We calculated bulk modulus, transverse speed of sound, electronic permittivity and longitudinal speed of sound for 13 crystals of three elements with PBEsol in Quantum ESPRESSO, and the results are collected in the table below.

| crystal | bulk modulus (GPa) | transverse speed of sound (km/s) | electronic relative permittivity | longitudinal speed of sound (km/s) |
|---|---|---|---|---|
| Al5InP6 (P3m1) | 82 | 3.833 | 8.723 | 6.975 |
| Y2InN3 (P-3m1) | 172 | 3.746 | 9.130 | 6.643 |
| ZnMoN2 (P6_3/mmc) | 277 | 3.743 | 14.165 | 7.258 |
| NaSrSb (half-Heusler) | 26 | 2.007 | 6.785 | 3.562 |
| PbBrF (P4/nmm) | 47 | 1.549 | 5.542 | 3.035 |
| CsHF2 (I4/mcm) | 22 | 1.450 | 2.162 | 2.882 |
| LiIO3 (P6_3) | 39 | 2.400 | 4.057 | 4.002 |
| CsK3F4 (Pm-3m) | 30 | 2.148 | 2.136 | 3.950 |
| K4Cl3F (Pm-3m) | 21 | 2.307 | 2.289 | 4.118 |
| GaAlP2 (P-4m2) | 86 | 3.888 | 9.481 | 6.834 |
| ScAlN2 (C2/m) | 184 | 4.767 | 8.116 | 9.004 |
| B6PN5 (R3) | 316 | 9.377 | 5.587 | 14.516 |
| ZrPtGe (half-Heusler) | 160 | 2.504 | 17.233 | 4.858 |

Of all the crystals listed, B6PN5 has the highest bulk modulus (316 GPa) and K4Cl3F the lowest (21 GPa). Sorting by longitudinal speed of sound mostly sorts by bulk modulus as well: crystals with a higher longitudinal speed of sound generally show a higher bulk modulus. Compare K4Cl3F with PbBrF: K4Cl3F has the higher longitudinal speed of sound, 4.118 km/s against 3.035 km/s, and still its bulk modulus is lower, 21 GPa against 47 GPa. Averaged over the 4 crystals that contain nitrogen, the bulk modulus is 237 GPa. The others average 57 GPa.